The table below lists the median optical transition energy, minimum direct gap and refractive index at 589 nm of 10 crystals of three elements. All values were calculated with r2SCAN in VASP 6.6.1.

| crystal | median optical transition energy (eV) | minimum direct gap (eV) | refractive index at 589 nm |
|---|---|---|---|
| AlAgSe2 (I-42d) | 5.85 | 1.8 | 2.747 |
| CsPbI3 (Cmcm) | 5.08 | 2.8 | 2.411 |
| TiGeO4 (I-4) | 8.18 | 5.0 | 1.697 |
| Ge3PbTe4 (R3m) | 2.37 | 1.0 | 5.076 |
| ZrGeO3 (cubic perovskite) | 4.75 | 2.1 | 3.272 |
| CdSiAs2 (I-42d) | 3.80 | 1.1 | 4.467 |
| Li3NbO4 (I-43m) | 8.94 | 4.5 | 2.104 |
| LaYO3 (cubic perovskite) | 6.37 | 2.5 | 2.389 |
| LaInO3 (cubic perovskite) | 6.99 | 2.7 | 2.292 |
| AlAgS2 (Amm2) | 6.23 | 0.6 | 2.633 |

Crystals with a higher refractive index at 589 nm mostly have a lower median optical transition energy. Here is one case that does not fit: the refractive index at 589 nm is 2.747 for AlAgSe2 and 2.411 for CsPbI3, while the median optical transition energy is 5.85 eV for AlAgSe2 and 5.08 eV for CsPbI3, so AlAgSe2 has the higher median optical transition energy of the two. Of all the crystals in the table, Ge3PbTe4 has the highest refractive index at 589 nm, 5.076, and TiGeO4 has the lowest, 1.697.